We calculated the net spin moment per atom, density of states near the Fermi level and degree of spin polarisation near the Fermi level of 7 crystals that contain manganese with revTPSS, using VASP 6.6.1, and list them in the following table. All calculations used structures relaxed beforehand with r2SCAN. Unlike the calculated columns, the mean atomic mass comes from the formula.

```
crystal     structure  net moment per atom (μB)  DOS within 0.2 eV of the Fermi level (states/eV per atom)  degree of spin polarisation (%)  mean atomic mass (u)
La2MnAlSe6      Fm-3m                     0.400                                                      0.190                               88                 83.36
MnPtGe       P4_2/mmc                     1.413                                                      0.445                                6                107.55
MnPtSn       P4_2/mmc                     1.460                                                      0.436                               14                122.91
MnPtSb       P4_2/mmc                     1.506                                                      0.449                               11                123.93
MnPtAs       P4_2/mmc                     1.506                                                      0.411                                6                108.31
MnPtBi       P4_2/mmc                     1.514                                                      0.477                               12                153.00
MnCo        CsCl type                     2.032                                                      0.814                               83                 56.94
```

Across the table, a higher density of states near the Fermi level and a larger net spin moment per atom generally occur together. MnPtGe runs against this trend: its density of states near the Fermi level is higher than that of MnPtAs (0.445 states/eV per atom against 0.411 states/eV per atom), yet its net spin moment per atom is smaller (1.413 μB against 1.506 μB).